## Scandium-doped crystals: calculated density of states near the Fermi level and substitution energy

The table lists the density of states near the Fermi level and substitution energy of 15 scandium-doped crystals. We calculate all values with PBEsol in VASP.

| crystal | crystal structure | defect | DOS within 0.4 eV of the Fermi level (states/eV per atom) | substitution energy (eV) |
|---|---|---|---|---|
| TaMo | Cmmm | Sc-doped, cell of 32 atoms | 0.77 | 1.13 |
| YB6 | Pm-3m | Sc-doped, cell of 28 atoms | 0.13 | 1.11 |
| HfIr3 | Cu3Au type | Sc-doped, cell of 32 atoms | 0.76 | 0.87 |
| TiSi2 | Fddd | Sc-doped, cell of 36 atoms | 0.38 | 0.84 |
| YB2C2 | P4/mbm | Sc-doped, cell of 40 atoms | 0.17 | 0.56 |
| Zr2Si | I4/mcm | Sc-doped, cell of 24 atoms | 0.63 | 0.45 |
| Zr3CN | R-3 | Sc-doped, cell of 30 atoms | 0.61 | 0.33 |
| TiBe12 | I4/mmm | Sc-doped, cell of 52 atoms | 0.20 | 0.31 |
| Zr2Hf3Sn | Pmm2 | Sc-doped, cell of 24 atoms | 0.94 | -0.02 |
| HfCo | CsCl type | Sc-doped, cell of 32 atoms | 0.96 | -0.07 |
| ZrHfN2 | P-6m2 | Sc-doped, cell of 36 atoms | 0.25 | -0.11 |
| ZrRuAs | P-62m | Sc-doped, cell of 27 atoms | 0.53 | -0.22 |
| HfZn2 | cubic Laves | Sc-doped, cell of 24 atoms | 0.90 | -0.24 |
| Zr2AlRh4Pb | R-3m | Sc-doped, cell of 32 atoms | 0.61 | -0.29 |
| Zr3VC4 | Pm-3m | Sc-doped, cell of 32 atoms | 0.22 | -1.94 |

The density of states near the Fermi level ranges from 0.13 states/eV per atom for Sc-doped YB6 to 0.96 states/eV per atom for Sc-doped HfCo. Across the table, the density of states near the Fermi level gives no clear indication of the substitution energy. For the 5 entries that contain hafnium, the average density of states near the Fermi level comes to 0.76 states/eV per atom, while the remaining entries average 0.42 states/eV per atom. The defects carry no charge, and we compute their energies with the pure elements as the reservoir for exchanged atoms.